**Calculated minimum direct gaps: crystals of three elements**

Here 11 crystals of three elements are listed with minimum direct gaps. These values were calculated in VASP with DD-r2SCANH. The structures used here come from an earlier relaxation with r2SCAN. Unlike the other columns, the mean atomic mass follows directly from the formula.

| crystal | structure | minimum direct gap (eV) | mean atomic mass (u) |
|---|---|---|---|
| MgCdSe2 | R3m | 2.77 | 73.7 |
| TaTlPt | half-Heusler | 1.42 | 193.5 |
| TaInPt | half-Heusler | 1.43 | 163.6 |
| HfGeO4 | Cmmm | 4.21 | 52.5 |
| ScAlN2 | C2/m | 2.96 | 25.0 |
| NaBeAs | P6_3/mmc | 2.59 | 35.6 |
| SiCN2 | Pmn2_1 | 4.17 | 17.0 |
| ScVO4 | I4_1/a | 4.38 | 26.6 |
| CsMg4P3 | P4/mmm | 2.58 | 40.4 |
| TaGaPt | half-Heusler | 1.49 | 148.6 |
| ScGaN2 | C2/m | 2.52 | 35.7 |

The minimum direct gap ranges from 1.42 eV for TaTlPt to 4.38 eV for ScVO4. In most pairs of crystals, the one with the larger minimum direct gap has the lower mean atomic mass.

One exception is MgCdSe2. Its minimum direct gap of 2.77 eV exceeds the 2.52 eV of ScGaN2. Its mean atomic mass, 73.7 u, is nevertheless higher than the 35.7 u of ScGaN2. Another departure from the tendency involves HfGeO4 and NaBeAs. Of the two, HfGeO4 has the larger minimum direct gap (4.21 eV versus 2.59 eV). Its mean atomic mass is higher, however, with 52.5 u versus 35.6 u for NaBeAs.